# Refractive index at 589 nm with excitons and exciton binding energy for crystals that contain fluorine

For 7 crystals that contain fluorine we calculated the refractive index at 589 nm with excitons and exciton binding energy with HSE06+BSE in VASP. The values are set out in the following table. All structures were first relaxed at the HSE06+D3 level.

| crystal | refractive index at 589 nm, with excitons | binding energy of the lowest direct exciton (eV) |
|---|---|---|
| GeF4 (C2/c) | 1.43 | 3.94 |
| SiH3F (P2_1/c) | 1.60 | 2.47 |
| PNF2 (Cmc2_1) | 1.60 | 2.34 |
| GeH3F (P2_1/c) | 1.67 | 1.97 |
| AsPN2F4 (Cm) | 1.68 | 2.18 |
| AsNF2 (Cmc2_1) | 1.78 | 1.76 |
| PbH3F (Pnma) | 1.88 | 1.16 |

A larger exciton binding energy tends to go with a lower refractive index at 589 nm with excitons, although not in every case. AsPN2F4 and GeH3F are an exception: the exciton binding energy of AsPN2F4 is larger (2.18 eV against 1.97 eV), but its refractive index at 589 nm with excitons of 1.68 is higher than that of GeH3F (1.67).